The table below lists the formation energy and volume per atom of 12 crystals that contain antimony, all calculated with r2SCAN in GPAW.

| crystal | structure | formation energy (eV/atom) | volume per atom (Å³) |
|---|---|---|---|
| Ge2BiSb3Te8 | Cm | 0.0307 | 30.93 |
| BiSb6As | R3m | 0.0179 | 31.11 |
| V3BiSb | R-3m | -0.0369 | 18.37 |
| Al3GaSb4 | Amm2 | -0.2688 | 29.21 |
| Ga4Sb3As | I-42m | -0.2828 | 27.15 |
| In2SbAs | P3m1 | -0.2889 | 31.70 |
| AlGa2Sb2As | P3m1 | -0.3013 | 26.97 |
| AlGa3SbAs3 | Pmm2 | -0.4250 | 24.27 |
| Na4Mg4SbP3 | Cm | -0.5531 | 26.60 |
| NaSbS2 | P4/mmm | -0.6832 | 21.38 |
| Li6SbAs | P4/nmm | -0.7448 | 16.07 |
| KSbO3 | R-3 | -1.8115 | 15.28 |

Of all the crystals here, In2SbAs has the largest volume per atom (31.70 Å³) and KSbO3 the smallest (15.28 Å³). The volume per atom generally follows the formation energy. Crystals with a higher formation energy mostly show a larger volume per atom, even if not all of them do. V3BiSb and AlGa2Sb2As go against this trend. V3BiSb has the higher formation energy (-0.0369 eV/atom against -0.3013 eV/atom), yet its volume per atom is smaller, at 18.37 Å³ against 26.97 Å³.